# Formation energy, volume per atom and maximum atomic spin moment of crystals of space group Fm-3m

This table holds calculated formation energy, volume per atom and maximum atomic spin moment for 12 crystals of space group Fm-3m. The method was PBE+U, and the program VASP 6.6.1. Mean atomic masses follow from the formulas alone and are not part of the computed results.

```json
[
  {"crystal": "Cs2NaGdCl6", "formation energy (eV/atom)": -2.529, "volume per atom (Å³)": 33.0, "max. spin moment of an atom (μB)": 6.8, "mean atomic mass (u)": 66},
  {"crystal": "Gd6Mg23C", "formation energy (eV/atom)": -0.083, "volume per atom (Å³)": 24.3, "max. spin moment of an atom (μB)": 7.0, "mean atomic mass (u)": 50},
  {"crystal": "Gd6Ag23Ge", "formation energy (eV/atom)": -0.211, "volume per atom (Å³)": 20.8, "max. spin moment of an atom (μB)": 7.0, "mean atomic mass (u)": 117},
  {"crystal": "Eu6Zn15Os8", "formation energy (eV/atom)": 0.085, "volume per atom (Å³)": 18.7, "max. spin moment of an atom (μB)": 6.7, "mean atomic mass (u)": 118},
  {"crystal": "NaGd3F10", "formation energy (eV/atom)": -4.186, "volume per atom (Å³)": 14.8, "max. spin moment of an atom (μB)": 6.8, "mean atomic mass (u)": 49},
  {"crystal": "Ba2MnWO6", "formation energy (eV/atom)": -2.787, "volume per atom (Å³)": 14.4, "max. spin moment of an atom (μB)": 4.6, "mean atomic mass (u)": 61},
  {"crystal": "Rb2NiCuF6", "formation energy (eV/atom)": -2.471, "volume per atom (Å³)": 14.2, "max. spin moment of an atom (μB)": 1.8, "mean atomic mass (u)": 41},
  {"crystal": "Ba2CoWO6", "formation energy (eV/atom)": -2.624, "volume per atom (Å³)": 13.8, "max. spin moment of an atom (μB)": 2.8, "mean atomic mass (u)": 61},
  {"crystal": "Ba2TaFeO6", "formation energy (eV/atom)": -3.046, "volume per atom (Å³)": 13.7, "max. spin moment of an atom (μB)": 4.3, "mean atomic mass (u)": 61},
  {"crystal": "Eu2NiMoO6", "formation energy (eV/atom)": -2.483, "volume per atom (Å³)": 12.6, "max. spin moment of an atom (μB)": 6.7, "mean atomic mass (u)": 55},
  {"crystal": "Co6NiO8", "formation energy (eV/atom)": -1.205, "volume per atom (Å³)": 10.1, "max. spin moment of an atom (μB)": 2.7, "mean atomic mass (u)": 36},
  {"crystal": "Ni6CuO8", "formation energy (eV/atom)": -1.127, "volume per atom (Å³)": 9.8, "max. spin moment of an atom (μB)": 1.8, "mean atomic mass (u)": 36}
]
```

In general, the volume per atom is larger where the maximum atomic spin moment is larger. One departure from this concerns Eu2NiMoO6 and Rb2NiCuF6. Although the maximum atomic spin moment of Eu2NiMoO6 is larger, at 6.7 μB against 1.8 μB, its volume per atom is smaller, at 12.6 Å³ against 14.2 Å³. Another exception is found for Gd6Ag23Ge and Cs2NaGdCl6. Although Gd6Ag23Ge has the larger maximum atomic spin moment (7.0 μB, against 6.8 μB for Cs2NaGdCl6), its volume per atom of 20.8 Å³ is smaller than that of Cs2NaGdCl6, which is 33.0 Å³. A nearly equal maximum atomic spin moment (6.8 μB for Cs2NaGdCl6, 6.7 μB for Eu2NiMoO6) does not bring an equal volume per atom here: the values are 33.0 Å³ and 12.6 Å³. The mean maximum atomic spin moment is 6.9 μB among the 4 crystals that contain gadolinium and 3.9 μB among the remainder.

Whether each of these crystals can actually be prepared is not established by such calculations. Some are known only as computed structures.